### Carbon-doped crystals and their calculated change in volume per atom and distance to the site's neighbours

Calculated values of the change in volume per atom and distance to the site's neighbours are reported for 19 carbon-doped crystals. All calculations were performed with Quantum ESPRESSO at the PBEsol level.

| crystal | crystal structure | defect | change in volume (%) | mean distance to neighbours (Å) |
|---|---|---|---|---|
| GaN | wurtzite | C-doped, −0.75% biaxial strain in the (0001) plane, cell of 36 atoms | 0.535 | 1.9444 |
| TiMoN2 | P-3m1 | C-doped, cell of 36 atoms | 0.438 | 2.1437 |
| ScN | I4/mmm | C-doped, −1% biaxial strain in the (001) plane, cell of 32 atoms | 0.400 | 2.2412 |
| GaAl3N4 | Pm-3m | C-doped, cell of 32 atoms | 0.999 | 2.0544 |
| Si3Ge3N8 | P-6 | C-doped, cell of 28 atoms | 1.141 | 1.8900 |
| NbN | WC type | C-doped, cell of 36 atoms | 0.220 | 2.2165 |
| TaN | WC type | C-doped, cell of 36 atoms | 0.306 | 2.2137 |
| Al2AsP | P3m1 | C-doped, cell of 48 atoms | -2.257 | 2.0243 |
| KNb4O5F | P4/mmm | C-doped, cell of 33 atoms | 0.340 | 2.0520 |
| Zr4Pd2O | Fd-3m | C-doped, cell of 28 atoms | 0.447 | 2.2815 |
| Cu3NF3 | Pm-3m | C-doped, cell of 28 atoms | 0.200 | 2.0151 |
| ZnSiN2 | R3m | C-doped, −1.2% biaxial strain in the (0001) plane, cell of 28 atoms | 0.622 | 1.7283 |
| Sc3AlN4 | Pmmm | C-doped, +0.75% biaxial strain in the (100) plane, cell of 32 atoms | 0.421 | 2.1850 |
| WMoN2 | P6_3/mmc | C-doped, cell of 32 atoms | 0.192 | 2.1530 |
| AlBPN | R3m | C-doped, cell of 28 atoms | 0.807 | 1.5836 |
| Hf3Ge3N8 | R3 | C-doped, cell of 28 atoms | 1.457 | 2.0186 |
| MoN | P6_3/mmc | C-doped, cell of 32 atoms | 0.226 | 2.1482 |
| Ca2AuN | Cmcm | C-doped, cell of 32 atoms | 1.056 | 2.5142 |
| Si | diamond | C-doped, cell of 32 atoms | -3.928 | 1.9805 |

A clear connection between distance to the site's neighbours and change in volume per atom cannot be established from these data. C-doped Cu3NF3 and C-doped Si have nearly the same distance to the site's neighbours (2.0151 Å and 1.9805 Å) but clearly different changes in volume per atom (0.200 % and -3.928 %).

A mean change in volume per atom of 0.601 % is found for the 15 crystals that contain nitrogen, and of -1.349 % for the others. The changes in volume per atom range from -3.928 % for C-doped Si to 1.457 % for C-doped Hf3Ge3N8.